In a series of SevenNet 0.13.0 calculations with SevenNet-l3i5+D3(BJ), the lattice parameter a, density and Young's modulus were determined for 7 crystals of space group Fd-3m, and the table summarizes the outcome. Unlike the other columns, the mean atomic mass was not calculated but derived from the formula of each crystal.

| crystal | mean atomic mass (u) | a (Å) | density (g/cm³) | Young's modulus (GPa) |
|---|---|---|---|---|
| Hf3N4 | 84.50 | 9.01 | 10.73 | 173.0 |
| Bi2O3 | 93.19 | 11.17 | 8.88 | 52.1 |
| Sn3N4 | 58.88 | 9.08 | 7.32 | 203.2 |
| ScInN2 | 46.95 | 9.17 | 6.48 | 226.4 |
| Si3N4 | 20.04 | 7.74 | 4.01 | 606.5 |
| As2O3 | 39.57 | 11.04 | 3.90 | 22.1 |
| P2O3 | 21.99 | 11.12 | 2.12 | 10.6 |

At the upper end of the Young's modulus values stands Si3N4 with 606.5 GPa, and at the lower end stands P2O3 with 10.6 GPa. On the whole, the Young's modulus is lower where the lattice parameter a is larger, even if not every pair of crystals follows this pattern. An exception to the trend appears when ScInN2 is compared with Hf3N4. The lattice parameter a of ScInN2, 9.17 Å, is larger than that of Hf3N4, 9.01 Å, and still its Young's modulus is higher, 226.4 GPa against 173.0 GPa.